Collected here are the estimated Vickers hardness, elastic constant C11 and density of 15 crystals that contain indium. None of the values is taken from experiment, since each was obtained in a MACE-MPA-0 calculation with MACE.

| crystal | structure | estimated Vickers hardness (GPa) | C11 (GPa) | density (g/cm³) |
|---|---|---|---|---|
| In4Sb3P | P-43m | 3 | 58.0 | 5.3 |
| Ga2In3Sb5 | R3m | 3 | 75.9 | 5.4 |
| In4As3N | P-43m | 3 | 77.6 | 5.7 |
| In4SbP3 | P-43m | 4 | 78.4 | 4.8 |
| AlGaIn2Sb4 | P-4m2 | 3 | 79.0 | 5.1 |
| AlGaInSb3 | P3m1 | 3 | 81.3 | 5.0 |
| In6As5N | P3m1 | 3 | 85.8 | 5.5 |
| Al2GaIn3As6 | P-4m2 | 4 | 103.4 | 4.8 |
| AlGa3In4P8 | P3m1 | 5 | 121.3 | 4.1 |
| InB4Sb4P | I-4 | 5 | 126.5 | 5.8 |
| GaInP2 | P-4m2 | 5 | 126.9 | 4.3 |
| Ga4InP5 | R3m | 6 | 131.1 | 4.1 |
| Ga2InB2P5 | I-4m2 | 6 | 136.0 | 4.1 |
| Al3In3As2N4 | P3m1 | 6 | 140.7 | 5.1 |
| Al3Ga3In2N8 | P-4 | 14 | 241.4 | 5.4 |

Of all the crystals listed, Al3Ga3In2N8 shows the highest elastic constant C11 (241.4 GPa) and In4Sb3P the lowest (58.0 GPa). The estimated Vickers hardness and the elastic constant C11 broadly rise together: crystals whose estimated Vickers hardness is higher usually also have a higher elastic constant C11. One pair that departs from this trend is In4SbP3 and In6As5N. Although the estimated Vickers hardness of In4SbP3 is higher (4 GPa compared with 3 GPa), its elastic constant C11 of 78.4 GPa is lower than the 85.8 GPa found for In6As5N. The mean elastic constant C11 amounts to 83.2 GPa among the 6 crystals that contain antimony and to 129.4 GPa among the remaining ones.